The table lists the change in volume per atom, substitution energy and distance to the site's neighbours of 8 fluorine-doped crystals, calculated with r2SCAN in the unnamed code.

```
crystal     crystal structure                     defect  change in volume (%)  substitution energy (eV)  mean distance to neighbours (Å)
InCu7O4                  C2/m  F-doped, cell of 36 atoms                −5.591                     −0.22                           2.2285
Hf2Ta3NbC6                 Pm  F-doped, cell of 24 atoms                 1.335                     −1.72                           2.4408
Ba2TiNbO6              P4/mmm  F-doped, cell of 30 atoms                 0.817                     −0.34                           2.2247
BaTiO3                    R3m  F-doped, cell of 35 atoms                −1.215                     −0.64                           2.2110
CaIrO3                   Cmcm  F-doped, cell of 30 atoms                 0.558                     −0.78                           2.1820
MgZn7O8                  P3m1  F-doped, cell of 48 atoms                 1.337                      0.40                           2.1667
HfWCN                    P3m1  F-doped, cell of 36 atoms                 0.766                     −0.92                           2.3430
ZrHfC2                   R-3m  F-doped, cell of 28 atoms                 0.754                     −3.23                           2.4792
```

Crystals with a larger distance to the site's neighbours mostly have a lower substitution energy. Counter to this tendency, the substitution energy of F-doped InCu7O4 (−0.22 eV) is higher than that of F-doped CaIrO3 (−0.78 eV), even though the distance to the site's neighbours of F-doped InCu7O4 is larger (2.2285 Å vs 2.1820 Å). Averaged over the 5 crystals that contain oxygen, the distance to the site's neighbours is 2.2026 Å, compared with 2.4210 Å for the rest.